# Crystals of the CsCl type: elastic constant C11 and Debye temperature

The table lists 13 crystals of the CsCl type. For each one it gives the elastic constant C11 and Debye temperature. All values were calculated with PBEsol in Quantum ESPRESSO.

<table>
<tr><th>crystal</th><th>C11 (GPa)</th><th>elastic Debye temperature (K)</th></tr>
<tr><td>CsBr</td><td>31</td><td>140.85</td></tr>
<tr><td>CsH</td><td>45</td><td>182.90</td></tr>
<tr><td>BaZn</td><td>46</td><td>196.19</td></tr>
<tr><td>CaCd</td><td>51</td><td>234.70</td></tr>
<tr><td>ZrCu</td><td>147</td><td>250.54</td></tr>
<tr><td>HfCu</td><td>162</td><td>194.03</td></tr>
<tr><td>MgRh</td><td>186</td><td>403.15</td></tr>
<tr><td>AlPd</td><td>208</td><td>368.52</td></tr>
<tr><td>TiMo</td><td>239</td><td>180.67</td></tr>
<tr><td>GaIr</td><td>286</td><td>253.99</td></tr>
<tr><td>ZrRu</td><td>357</td><td>389.29</td></tr>
<tr><td>HfRu</td><td>405</td><td>356.28</td></tr>
<tr><td>TiRu</td><td>446</td><td>497.51</td></tr>
</table>

Of all crystals in the table, TiRu has the highest Debye temperature (497.51 K). CsBr has the lowest Debye temperature (140.85 K). As a rule, a higher elastic constant C11 comes with a higher Debye temperature. There may be exceptions. Not all crystals follow it. TiMo has a higher elastic constant C11 than CaCd, 239 GPa versus 51 GPa. Its Debye temperature, however, is lower: 180.67 K versus 234.70 K. Compare GaIr with MgRh as well. The elastic constant C11 is 286 GPa for GaIr and 186 GPa for MgRh. So GaIr has the higher elastic constant C11. But the Debye temperature of GaIr (253.99 K) is lower than that of MgRh (403.15 K). This is a further exception. Split the table into two groups. The 3 crystals that contain ruthenium have a mean Debye temperature of 414.36 K. The rest have a mean of 240.55 K.